# Summary: substitution energy, density of states near the Fermi level and distance to the site's neighbours of point defects in crystals that contain silicon

I calculated the substitution energy, density of states near the Fermi level and distance to the site's neighbours of 15 point defects in crystals that contain silicon with PBEsol, using VASP, and the values are collected below.

```
crystal   crystal structure                                                                defect  substitution energy (eV)  DOS within 0.4 eV of the Fermi level (states/eV per atom)  mean distance to neighbours (Å)
Si4GeC3                Pmm2                                             N-doped, cell of 32 atoms                      -1.5                                                       0.10                           2.0119
Ga4SiPb                 R3m                                            As-doped, cell of 24 atoms                      -0.4                                                       0.38                           2.7155
ZnSiBiAs                R3m                                             S-doped, cell of 28 atoms                      -0.4                                                       0.13                           2.3966
Si7Ge                  R-3m  Sb-doped, +0.8% biaxial strain in the (0001) plane, cell of 32 atoms                       0.1                                                       0.45                           2.7079
Ta6SiGe                Pm-3                                            As-doped, cell of 32 atoms                       0.3                                                       0.89                           2.8696
ZrCo2Si2             I4/mmm                                            Ru-doped, cell of 25 atoms                       0.3                                                       0.56                           2.2920
NbSi3C4                P3m1                                             Y-doped, cell of 32 atoms                       0.4                                                       0.20                           2.2391
SiSn                   P3m1                                            As-doped, cell of 24 atoms                       0.5                                                       0.28                           2.5486
V3Si                  Pm-3n                                            Hf-doped, cell of 32 atoms                       1.1                                                       1.23                           2.7824
TiTaSi4                Amm2                                             W-doped, cell of 30 atoms                       1.2                                                       0.42                           2.6790
Si2Ge3C                  Cm                                            Bi-doped, cell of 36 atoms                       1.8                                                       0.14                           2.3002
SrSi2              I4_1/amd                                             K-doped, cell of 30 atoms                       1.9                                                       0.32                           3.2860
CoNiSi4              P4/mmm     In-doped, −1% biaxial strain in the (001) plane, cell of 24 atoms                       1.9                                                       0.22                           2.4330
NiPdSi                P-62m                                            Sb-doped, cell of 27 atoms                       2.0                                                       0.23                           2.4903
TaW3Si8                Cmmm                                            Sn-doped, cell of 36 atoms                       2.1                                                       0.24                           2.7122
```

In general, where the density of states near the Fermi level is higher, the distance to the site's neighbours tends to be larger too. An exception to this tendency: Ru-doped ZrCo2Si2 has a density of states near the Fermi level of 0.56 states/eV per atom, above the 0.24 states/eV per atom of Sn-doped TaW3Si8, but its distance to the site's neighbours (2.2920 Å) is smaller than that of Sn-doped TaW3Si8 (2.7122 Å). The highest density of states near the Fermi level I found is that of Hf-doped V3Si (1.23 states/eV per atom). The lowest density of states near the Fermi level is that of N-doped Si4GeC3 (0.10 states/eV per atom). Averaged over the 3 crystals that contain carbon, the density of states near the Fermi level is 0.15 states/eV per atom, against 0.45 states/eV per atom for the rest. All defects are neutral. Their energies are for atoms exchanged with the pure elements.